Calculated surface energy and band gap of films that contain aluminium

The table lists the surface energy and band gap of 10 films that contain aluminium, calculated with PBE in Quantum ESPRESSO 7.5.

```
crystal,crystal structure,film,surface energy (J/m²),band gap (eV)
Al2NiPt(100),Pmn2_1,6.2 Å,1.594,0.000
Al3Ag(110),P2/c,14.3 Å,0.891,0.000
AlCu3(100),Pmmn,4.2 Å,1.256,0.000
GaAlSb2(11-20),P3m1,8.8 Å,0.435,0.964
LiAl(110),Fd-3m,4.5 Å,0.696,0.000
ScAlO3(001),C2/m,17.3 Å,1.504,3.407
AlInO3(001),C2/m,11.7 Å,1.384,0.919
Al2Pt(100),I4/mcm,12.2 Å,1.353,0.000
AlInP2(11-20),R3m,4.0 Å,0.549,2.075
AlPd2(010),Pnma,8.2 Å,1.571,0.000
```

The surface energy ranges from 0.435 J/m² for GaAlSb2(11-20) to 1.594 J/m² for Al2NiPt(100). Across these crystals, knowing the surface energy tells little about the band gap.